The table lists the electron affinity, ionisation energy, band gap and mean nearest-neighbour distance of 13 single layers, calculated with PW91 in SIESTA.

| crystal | electron affinity (eV) | ionisation energy (eV) | band gap (eV) | mean nearest-neighbour distance (Å) |
|---|---|---|---|---|
| ScCl3 | 4.20 | 8.03 | 3.837 | 2.501 |
| GaCl3 | 4.12 | 7.78 | 3.667 | 2.414 |
| PbCl2 | 4.41 | 7.49 | 3.083 | 2.956 |
| GeO | 3.02 | 5.49 | 2.474 | 1.956 |
| AsI3 | 3.92 | 6.11 | 2.183 | 2.916 |
| PI3 | 3.78 | 5.82 | 2.037 | 2.823 |
| CrCl3 | 5.06 | 6.83 | 1.765 | 2.363 |
| HfPt2S6 | 4.66 | 6.18 | 1.513 | 2.445 |
| GeBi2Te4 | 4.29 | 5.31 | 1.014 | 3.077 |
| BiSbTeSe2 | 4.91 | 5.78 | 0.867 | 2.951 |
| SnSe2 | 5.35 | 6.14 | 0.793 | 2.771 |
| Bi2Sb2Te3Se3 | 4.78 | 5.54 | 0.755 | 2.956 |
| Hf2TiS6 | 5.51 | 6.12 | 0.613 | 2.492 |

The band gap ranges from 0.613 eV for Hf2TiS6 to 3.837 eV for ScCl3. On the whole, the electron affinity falls as the band gap rises, though not in every case. A counterexample is ScCl3, whose band gap of 3.837 eV is larger than the 2.474 eV of GeO, while its electron affinity, 4.20 eV, is larger than the 3.02 eV found for GeO. A further exception is PbCl2. Its band gap of 3.083 eV is larger than that of PI3 (2.037 eV), yet its electron affinity of 4.41 eV is larger than the 3.78 eV of PI3.